### Band gap and formation energy for a set of crystals of space group R-3

Values of band gap and formation energy were computed with PBEsol in CP2K for 13 crystals of space group R-3. They are listed below.

| crystal | band gap (eV) | formation energy (eV/atom) |
|---|---|---|
| NbAgS3 | 0.0 | -0.6414 |
| Li2BiSbS6 | 0.0 | -0.2855 |
| MgMoF6 | 0.0 | -2.7308 |
| TeSeO6 | 0.7 | -0.4724 |
| CaHgC2O6 | 2.0 | -1.6286 |
| Li8PbO6 | 2.6 | -1.7226 |
| Li2TaSbO6 | 3.1 | -2.2095 |
| ZnSiO3 | 3.6 | -2.2320 |
| La4Zr3O12 | 4.0 | -3.5014 |
| La4Zr2HfO12 | 4.1 | -3.5407 |
| LaY3O6 | 4.1 | -3.5324 |
| La2YAlO6 | 4.5 | -3.3626 |
| SrCaC2O6 | 4.9 | -2.3012 |

- There is a tendency for the band gap to be smaller in crystals whose formation energy is higher.
- One exception is Li8PbO6. Its formation energy is higher than that of MgMoF6 (-1.7226 eV/atom against -2.7308 eV/atom), but its band gap, 2.6 eV, is larger than that of MgMoF6, 0.0 eV.
- SrCaC2O6 and La4Zr3O12 form another exception. Although SrCaC2O6 has a higher formation energy than La4Zr3O12 (-2.3012 eV/atom and -3.5014 eV/atom), the band gap of SrCaC2O6 (4.9 eV) is larger than that of La4Zr3O12 (4.0 eV).